The table below lists the mean nearest-neighbour distance, band gap and density of 10 crystals of four elements, as calculated with LDA in GPAW. Unlike the other columns, the mean atomic mass derives from the chemical formula alone.

| crystal | structure | mean nearest-neighbour distance (Å) | band gap (eV) | density (g/cm³) | mean atomic mass (u) |
|---|---|---|---|---|---|
| K2GaBO4 | F-43m | 1.92 | 3.190 | 3.429 | 27.8 |
| TaAl5Si2C4 | P-3m1 | 2.16 | 0.000 | 4.924 | 35.0 |
| SrLi2GeS4 | I-42m | 2.37 | 1.847 | 3.174 | 37.8 |
| CoPtRu2Si8 | P2/m | 2.34 | 0.000 | 6.595 | 56.7 |
| LiIn2AgS4 | I-4 | 2.41 | 1.180 | 4.402 | 59.1 |
| NaAg2BiS4 | I-42m | 2.49 | 0.000 | 4.897 | 72.0 |
| TaNbCo5Ru | Pmm2 | 2.52 | 0.000 | 11.839 | 83.7 |
| GaInBiP | Pmm2 | 2.53 | 0.000 | 6.449 | 106.1 |
| ZnPbTeSe | P3m1 | 2.62 | 0.293 | 6.608 | 119.8 |
| Sn3PbTe2Se2 | I4/mmm | 3.04 | 0.000 | 7.150 | 122.1 |

At 3.04 Å, the mean nearest-neighbour distance of Sn3PbTe2Se2 is the largest in this set. That of K2GaBO4, at 1.92 Å, is the smallest. The data indicate that mean nearest-neighbour distance and mean atomic mass tend to increase together. A larger mean nearest-neighbour distance is mostly accompanied by a higher mean atomic mass. This does not hold for SrLi2GeS4 and CoPtRu2Si8. The mean nearest-neighbour distance is 2.37 Å for SrLi2GeS4 and 2.34 Å for CoPtRu2Si8, whereas the mean atomic mass is 37.8 u for SrLi2GeS4 and 56.7 u for CoPtRu2Si8, so that the mean atomic mass of SrLi2GeS4 is lower.